**Computed electron affinity and band gap for films with (11-20) faces**

We calculated the electron affinity and band gap of 7 films with (11-20) faces with PBE, using VASP, and collect the results here.

| crystal | crystal structure | film | electron affinity (eV) | band gap (eV) |
|---|---|---|---|---|
| KBrO3(11-20) | R3m | 15.1 Å | 2.27 | 4.156 |
| Si3Ge(11-20) | R3m | 3.9 Å, H-capped | 2.97 | 2.128 |
| SiGe(11-20) | P3m1 | 6.0 Å, H-capped | 3.25 | 1.513 |
| ScCuS2(11-20) | P3m1 | 7.5 Å | 3.62 | 1.450 |
| Ga3InSb4(11-20) | R3m | 4.5 Å | 3.86 | 0.973 |
| SiGe3(11-20) | P3m1 | 11.8 Å, H-capped | 3.55 | 0.884 |
| GaIn2As3(11-20) | – | 11 Å, As at the surface | 4.22 | 0.658 |

Crystals with a larger band gap mostly have a smaller electron affinity, though the trend is not strict. One exception is ScCuS2(11-20), with a band gap of 1.450 eV and an electron affinity of 3.62 eV, compared with SiGe3(11-20), with a band gap of 0.884 eV and an electron affinity of 3.55 eV. Its band gap is larger, but its electron affinity is larger. Of all the crystals listed, KBrO3(11-20) has the largest band gap (4.156 eV) and GaIn2As3(11-20) the smallest (0.658 eV).